Crystals that contain boron, volume per atom, formation energy and bulk modulus

Table of volume per atom, formation energy and bulk modulus, calculated with PBEsol in GPAW, covering 9 crystals that contain boron.

| crystal | structure | volume per atom (Å³) | formation energy (eV/atom) | bulk modulus (GPa) |
|---|---|---|---|---|
| AlInB2O6 | R-3 | 9.16 | -2.447 | 191 |
| NaBS2 | P2_1/c | 24.90 | -0.719 | 19 |
| MgHf2B6 | R-3m | 9.73 | -0.703 | 225 |
| BP | wurtzite | 11.57 | -0.430 | 170 |
| Mg2HfB6 | R-3m | 9.63 | -0.378 | 188 |
| B2PN | R3m | 8.72 | -0.334 | 223 |
| Ga5BAs6 | P3m1 | 21.47 | -0.151 | 76 |
| GaBSbAs | Pmm2 | 20.33 | 0.180 | 83 |
| Ga3InB | Pm-3m | 17.70 | 0.378 | 70 |

Of all entries, MgHf2B6 shows the highest bulk modulus (225 GPa) and NaBS2 the lowest (19 GPa). Most crystals with a higher bulk modulus have a smaller volume per atom, but the trend is not strict.

Against the trend, MgHf2B6 has a volume per atom of 9.73 Å³, larger than the 9.16 Å³ of AlInB2O6, even though its bulk modulus of 225 GPa is higher than the 191 GPa of AlInB2O6. The 3 crystals that contain gallium have a mean bulk modulus of 76 GPa, the others one of 169 GPa.